# Young's modulus, volume per atom, bulk modulus and formation energy of crystals that contain niobium: calculated values

The table lists the Young's modulus, volume per atom, bulk modulus and formation energy of 9 crystals that contain niobium, as calculated at the PET-OMAD-S level with UPET.

```
crystal,structure,Young's modulus (GPa),volume per atom (Å³),bulk modulus (GPa),formation energy (eV/atom)
Ta2NbMoP4,Pmm2,280.86,15.103,197,-0.9668
Hf2TaNbC4,I4/mmm,406.96,11.545,260,-0.8669
TaNbIr6,P-6m2,441.97,14.589,328,-0.6593
TaNb3BiAsP2,Pmm2,166.91,17.706,159,-0.5789
Ta2NbMoC2,P3m1,252.45,13.283,232,-0.5094
TaNb2WC2,P3m1,227.80,13.348,226,-0.4627
Ta3NbSi4,Pmm2,160.30,15.633,178,-0.3806
Ti2TaNbAl4,I4/mmm,156.12,16.087,127,-0.3261
TaNbRuW,F-43m,263.97,15.867,242,-0.1044
```

The extremes of the bulk modulus are given by TaNbIr6 with 328 GPa at the upper end and by Ti2TaNbAl4 with 127 GPa at the lower end. A higher Young's modulus is, in most cases, accompanied by a higher bulk modulus. Not every pair fits. For Ta2NbMoP4 the Young's modulus is 280.86 GPa and the bulk modulus is 197 GPa. For Ta2NbMoC2 they are 252.45 GPa and 232 GPa. The bulk modulus of Ta2NbMoP4 is lower, although its Young's modulus is higher.